# Calculated Fermi velocity and density of states near the Fermi level of crystals of the Cu3Au type that contain platinum

Calculations with r2SCAN in VASP 6.6.1 provided the Fermi velocity and density of states near the Fermi level of 9 crystals of the Cu3Au type that contain platinum, which are presented in the following table. Structural relaxation was carried out beforehand with a different method, PBEsol. Unlike the other columns, the mean atomic mass is not a result of the calculations but is obtained from the formula of each crystal.

```
crystal  mean Fermi velocity (×10⁵ m/s)  DOS within 0.2 eV of the Fermi level (states/eV per atom)  mean atomic mass (u)
NdPt3                             1.289                                                      2.049                 182.4
Ni3Pt                             2.971                                                      1.236                  92.8
Fe3Pt                             3.221                                                      0.959                  90.7
CdPt3                             4.222                                                      0.930                 174.4
Co3Pt                             4.000                                                      0.740                  93.0
MnPt3                             4.916                                                      0.680                 160.0
PtW3                              6.644                                                      0.672                 186.7
ScPt3                             4.151                                                      0.640                 157.5
AlPt3                             4.026                                                      0.636                 153.1
```

On the whole, a higher Fermi velocity is accompanied by a lower density of states near the Fermi level. MnPt3 and AlPt3 go against this tendency. MnPt3 has the higher Fermi velocity of the two (4.916 ×10⁵ m/s against 4.026 ×10⁵ m/s). Yet its density of states near the Fermi level is higher: 0.680 states/eV per atom against 0.636 states/eV per atom. The highest Fermi velocity in the table belongs to PtW3, with 6.644 ×10⁵ m/s. At the other end of the range lies NdPt3, with 1.289 ×10⁵ m/s.